**Calculated band gap and effective electron mass of crystals that contain barium**

For 6 crystals that contain barium, the band gap and effective electron mass listed here come from calculations with optB86b-vdW, carried out in VASP 6.6.1. All values refer to crystal structures that were relaxed beforehand with PBE. The mean atomic mass shown alongside follows from the formula alone and is not a calculated result.

| crystal | mean atomic mass (u) | band gap (eV) | electron mass (mₑ) |
|---|---|---|---|
| BaCaTi2O6 (I4mm) | 36.9 | 2.1 | 0.754 |
| BaHfSnPbO6 (I-4) | 73.8 | 3.3 | 0.420 |
| BaSn2PbO6 (I-42m) | 67.8 | 1.2 | 0.460 |
| BaMgTeO (R3m) | 76.3 | 1.1 | 0.231 |
| Ba2SI2 (Ibam) | 112.1 | 2.6 | 0.599 |
| BaSrTi2O6 (I4mm) | 41.7 | 1.8 | 0.627 |

Of all the crystals listed, BaCaTi2O6 has the largest effective electron mass, namely 0.754 mₑ, and BaMgTeO the smallest, namely 0.231 mₑ. Broadly speaking, a larger effective electron mass goes hand in hand with a lower mean atomic mass in this table. The comparison between Ba2SI2 and BaHfSnPbO6 breaks the pattern. The effective electron mass is 0.599 mₑ for Ba2SI2 and 0.420 mₑ for BaHfSnPbO6, but the mean atomic mass of Ba2SI2, 112.1 u, is higher than the 73.8 u found for BaHfSnPbO6.